For 13 crystals of three elements, the density of states near the Fermi level and mean nearest-neighbour distance were calculated with r2SCAN, using GPAW 26.7.0. The values are given in the table below.

| crystal | structure | DOS within 0.2 eV of the Fermi level (states/eV per atom) | mean nearest-neighbour distance (Å) |
|---|---|---|---|
| SiGe2Pb | P-4m2 | 0.1 | 2.5151 |
| SrHg2As2 | P-3m1 | 0.1 | 2.8134 |
| HgNO3 | R3m | 0.2 | 1.5607 |
| LuGa5Co | P4/mmm | 0.3 | 2.5725 |
| TaNbN2 | P-3m1 | 0.3 | 2.2219 |
| ZrTa2C3 | Immm | 0.3 | 2.2453 |
| Al3Cu3Ir2 | C2/m | 0.3 | 2.4740 |
| Al4CuRu | R-3m | 0.4 | 2.5050 |
| NbSiC | P4/nmm | 0.4 | 1.9700 |
| Ti2SiGe | Pmmm | 0.5 | 2.6222 |
| GaMo2C | P6_3/mmc | 0.5 | 2.2712 |
| MgInNi2 | Heusler | 0.6 | 2.6486 |
| Nb6AlSn | Pm-3 | 1.3 | 2.6304 |

No consistent connection is found between the density of states near the Fermi level and the mean nearest-neighbour distance of the crystals listed. Of the crystals listed, SrHg2As2 has the largest mean nearest-neighbour distance, at 2.8134 Å, and HgNO3 the smallest, at 1.5607 Å.